## A table of crystals of space group P2/m that contain tungsten with their volume per atom, lattice parameter b and lattice parameter c

The table below listed the volume per atom, lattice parameter b and lattice parameter c of 6 crystals of space group P2/m that contain tungsten, all calculated with r2SCAN+rVV10 in VASP 6.6.1.

```json
[
  {"crystal": "PtWS4", "volume per atom (Å³)": 19.16, "b (Å)": 3.4135, "c (Å)": 6.19},
  {"crystal": "NbW3", "volume per atom (Å³)": 16.17, "b (Å)": 4.5069, "c (Å)": 5.29},
  {"crystal": "PtWSe4", "volume per atom (Å³)": 21.91, "b (Å)": 3.5510, "c (Å)": 6.50},
  {"crystal": "ZrWSe4", "volume per atom (Å³)": 22.57, "b (Å)": 3.5412, "c (Å)": 6.23},
  {"crystal": "PtWTe4", "volume per atom (Å³)": 26.39, "b (Å)": 3.7757, "c (Å)": 7.08},
  {"crystal": "WSnS4", "volume per atom (Å³)": 21.19, "b (Å)": 3.4599, "c (Å)": 6.50}
]
```

The table showed a tendency for the lattice parameter c to be larger in crystals whose volume per atom was larger. Comparing ZrWSe4 with WSnS4 gave a counterexample. The volume per atom of ZrWSe4, 22.57 Å³, was larger than that of WSnS4, 21.19 Å³, whereas its lattice parameter c, 6.23 Å, was smaller than the 6.50 Å found for WSnS4.